Below are 6 crystals of space group F-43m. For each, the table gives shear modulus, elastic constant C44, Poisson's ratio and effective hole mass as calculated with PBEsol in the unnamed code.

```
crystal    shear modulus (GPa)  C44 (GPa)  Poisson's ratio  hole mass (mₑ)
SiPb6O8                     21       27.0           0.2523           2.088
TiNi4SiO8                   68       64.5           0.3520           1.613
ZrMnIrGe                    77       69.0           0.3414           0.245
TiZn4SiO8                   60       73.9           0.3553           1.200
Mg4TiSiO8                   93      101.0           0.2661           2.185
Mg4SiGeO8                  108      119.0           0.2433           2.121
```

Effective hole mass ranges from 0.245 mₑ for ZrMnIrGe to 2.185 mₑ for Mg4TiSiO8. Effective hole mass and Poisson's ratio tend to move in opposite directions. Where the effective hole mass is larger, the Poisson's ratio is mostly lower. Compare TiNi4SiO8 with ZrMnIrGe. TiNi4SiO8 has the larger effective hole mass (1.613 mₑ against 0.245 mₑ), but its Poisson's ratio is higher (0.3520 against 0.3414).